### Point defects in crystals that contain oxygen: gap between filled and empty levels and maximum atomic spin moment

The table lists the gap between filled and empty levels and maximum atomic spin moment of 9 point defects in crystals that contain oxygen, calculated with PBEsol in the unnamed code.

| crystal | crystal structure | defect | gap between filled and empty levels (eV) | max. spin moment of an atom (μB) |
|---|---|---|---|---|
| MnCr2O4 | spinel | O vacancy (site 2 of 2), cell of 27 atoms | 0.51 | 3.79 |
| SiGeO4 | C2 | F interstitial, cell of 37 atoms | 0.41 | 0.33 |
| BeO | wurtzite | far pair of P dopants, cell of 32 atoms | 0.02 | 0.15 |
| MnNiHO3 | Cmc2_1 | Mn vacancy, cell of 23 atoms | 0.02 | 2.43 |
| TiNiO3 | R-3 | Ti vacancy, cell of 39 atoms | 0.00 | 1.47 |
| In2Si2O7 | Fd-3m | Cd-doped, cell of 44 atoms | 0.00 | 0.09 |
| LiAlO2 | P4_12_12 | Li vacancy, cell of 31 atoms | 0.00 | 0.14 |
| GaInO3 | R3 | 12.5% Zn | 0.00 | 0.09 |
| TiO2 | P6_422 | 16.7% F | 0.00 | 0.25 |

As the maximum atomic spin moment rises, the gap between filled and empty levels mostly rises too, though not in every case. Despite a maximum atomic spin moment of 1.47 μB, larger than the 0.15 μB of BeO (far pair of P dopants), the Ti vacancy in TiNiO3 has a gap between filled and empty levels of 0.00 eV, which is smaller than the 0.02 eV of BeO (far pair of P dopants).